Listed below are the minimum optical phonon frequency and mean nearest-neighbour distance of 18 crystals that contain aluminium. The numbers come from calculations with PBE as the method and VASP as the code.

```json
[
  {"crystal": "LaYAlGaO6 (R3)", "min. optical phonon at Γ (cm⁻¹)": 103.75, "mean nearest-neighbour distance (Å)": 2.011},
  {"crystal": "Al2GaP2N (P3m1)", "min. optical phonon at Γ (cm⁻¹)": 86.67, "mean nearest-neighbour distance (Å)": 2.154},
  {"crystal": "LuSc2AlO6 (R3)", "min. optical phonon at Γ (cm⁻¹)": 152.05, "mean nearest-neighbour distance (Å)": 2.006},
  {"crystal": "Sc5AlN6 (C2/m)", "min. optical phonon at Γ (cm⁻¹)": 159.30, "mean nearest-neighbour distance (Å)": 2.202},
  {"crystal": "Al3Cu (Cu3Au type)", "min. optical phonon at Γ (cm⁻¹)": 108.70, "mean nearest-neighbour distance (Å)": 2.778},
  {"crystal": "Mg4NbAlO8 (I-4)", "min. optical phonon at Γ (cm⁻¹)": 114.07, "mean nearest-neighbour distance (Å)": 1.863},
  {"crystal": "Al2GaAs2P (I-4m2)", "min. optical phonon at Γ (cm⁻¹)": 82.78, "mean nearest-neighbour distance (Å)": 2.440},
  {"crystal": "Al3GaSb2As2 (Fmm2)", "min. optical phonon at Γ (cm⁻¹)": 71.97, "mean nearest-neighbour distance (Å)": 2.559},
  {"crystal": "Al2GaInN4 (P-4m2)", "min. optical phonon at Γ (cm⁻¹)": 116.51, "mean nearest-neighbour distance (Å)": 1.956},
  {"crystal": "LaAlSi (I4_1md)", "min. optical phonon at Γ (cm⁻¹)": 106.65, "mean nearest-neighbour distance (Å)": 2.721},
  {"crystal": "Al3GaAs2P2 (Fmm2)", "min. optical phonon at Γ (cm⁻¹)": 103.82, "mean nearest-neighbour distance (Å)": 2.417},
  {"crystal": "AlGa3InSb5 (Imm2)", "min. optical phonon at Γ (cm⁻¹)": 35.48, "mean nearest-neighbour distance (Å)": 2.717},
  {"crystal": "AlAsO4 (I-4)", "min. optical phonon at Γ (cm⁻¹)": 133.45, "mean nearest-neighbour distance (Å)": 1.715},
  {"crystal": "AlB2 (P6/mmm)", "min. optical phonon at Γ (cm⁻¹)": 286.24, "mean nearest-neighbour distance (Å)": 1.955},
  {"crystal": "AlBBiAs (P3m1)", "min. optical phonon at Γ (cm⁻¹)": 60.45, "mean nearest-neighbour distance (Å)": 2.278},
  {"crystal": "TaMnAlCo (F-43m)", "min. optical phonon at Γ (cm⁻¹)": 199.02, "mean nearest-neighbour distance (Å)": 2.572},
  {"crystal": "VAlO4 (I-4m2)", "min. optical phonon at Γ (cm⁻¹)": -300.72, "mean nearest-neighbour distance (Å)": 1.882},
  {"crystal": "AlCuPt (half-Heusler)", "min. optical phonon at Γ (cm⁻¹)": 176.31, "mean nearest-neighbour distance (Å)": 2.541}
]
```

The mean nearest-neighbour distance spans from 1.715 Å for AlAsO4 to 2.778 Å for Al3Cu. In these data the mean nearest-neighbour distance does not follow the minimum optical phonon frequency in any evident way.

A remark on reading the table: imaginary phonon frequencies are written as negative numbers. If one occurs, the structure cannot be stable in this form.